Table of crystals that contain palladium with their densities of states near the Fermi level

Calculations with revTPSS, run in VASP, provide the densities of states near the Fermi level of the 11 crystals that contain palladium in the table below. We use crystal structures that PBE relaxed beforehand. The formula alone fixes the mean atomic mass, so this column does not depend on the calculations.

```
crystal,mean atomic mass (u),DOS within 0.2 eV of the Fermi level (states/eV per atom)
Mn2Co3Pd3 (P-4m2),76,0.907
PdPtSi2 (Pmn2_1),89,0.240
Ni3Ag2PdSn2 (Pm),92,0.590
NiPdSn2 (P-3m1),101,0.517
InFePd6 (P4/mmm),101,0.716
FeAuPd6 (P4/mmm),111,0.930
PdPtGe2 (Pmc2_1),112,0.260
Cu3Au2PdSn2 (Pm),116,0.289
MnCoPd3Pt3 (P-4m2),127,0.989
NiPdPt2 (Pmmm),139,1.347
HgPd (P2_13),154,0.432
```

The density of states near the Fermi level does not follow the mean atomic mass in any clear way here. Of all entries, NiPdPt2 has the highest density of states near the Fermi level, at 1.347 states/eV per atom, and PdPtSi2 the lowest density of states near the Fermi level, at 0.240 states/eV per atom. These calculations leave open whether every crystal here can be made. Some of them exist only on paper.